Refractive index at 193 nm, lattice parameter a, reflectance at 589 nm and extinction coefficient at 589 nm across crystals of space group P6_3/mmc

Let me start with what is in the table: 7 crystals of space group P6_3/mmc and their refractive index at 193 nm, lattice parameter a, reflectance at 589 nm and extinction coefficient at 589 nm, each value from a VASP 6.6.1 calculation with rev-vdW-DF2.

| crystal | refractive index at 193 nm | a (Å) | reflectance at 589 nm (%) | extinction coefficient at 589 nm |
|---|---|---|---|---|
| Se2C | 0.6 | 3.045 | 48.40 | 2.565 |
| MoSe2 | 1.3 | 3.303 | 48.00 | 1.506 |
| WSe2 | 1.7 | 3.302 | 44.19 | 0.945 |
| SnS2 | 1.4 | 3.609 | 32.04 | 1.274 |
| TiS2 | 1.0 | 3.329 | 27.72 | 0.994 |
| HfS2 | 2.5 | 3.514 | 25.49 | 1.117 |
| ZrS2 | 1.9 | 3.556 | 24.48 | 0.960 |

Nothing in the table has a refractive index at 193 nm above that of HfS2, 2.5, or below that of Se2C, 0.6. Most of the time, the crystal with the higher refractive index at 193 nm is the one with the lower reflectance at 589 nm. One exception is WSe2 against TiS2: WSe2 has the higher refractive index at 193 nm (1.7 against 1.0), yet its reflectance at 589 nm is higher, 44.19 % against 27.72 %. For TiS2 1.0, ZrS2 1.9, HfS2 2.5, where one element steps down a group, the refractive index at 193 nm increases from each crystal to the next.